So far, 8 point defects in crystals that contain indium have been calculated with PBE in VASP, and their distance to the site's neighbours and change in volume per atom are listed in the table.

```
crystal      crystal structure                      defect  mean distance to neighbours (Å)  change in volume (%)
InCuSe2                  I-42d                    12.5% Pb                           2.9287                   5.0
InN                zinc blende  As-doped, cell of 32 atoms                           2.5319                   3.9
Ga3In5N8                   P-4  Sn-doped, cell of 32 atoms                           2.1102                   2.5
InAlN2                  Pna2_1                     12.5% O                           1.8774                   1.6
Ga3In3SbAs5                 Pm  Mg-doped, cell of 24 atoms                           2.6130                   0.9
GaInSb2                   P3m1                    12.5% Sn                           2.7720                  −0.3
In2O3                     R-3c                    12.5% Ge                           2.0118                  −1.8
AlIn2Sb3                 I-4m2  Co-doped, cell of 30 atoms                           2.5466                  −2.0
```

Among these crystals, InCuSe2 with 12.5% Pb has the largest change in volume per atom (5.0 %) and Co-doped AlIn2Sb3 the smallest (−2.0 %). As far as this table goes, knowing the change in volume per atom says little about the distance to the site's neighbours. The 3 crystals that contain antimony have a mean change in volume per atom of −0.5 %, and the others one of 2.2 %.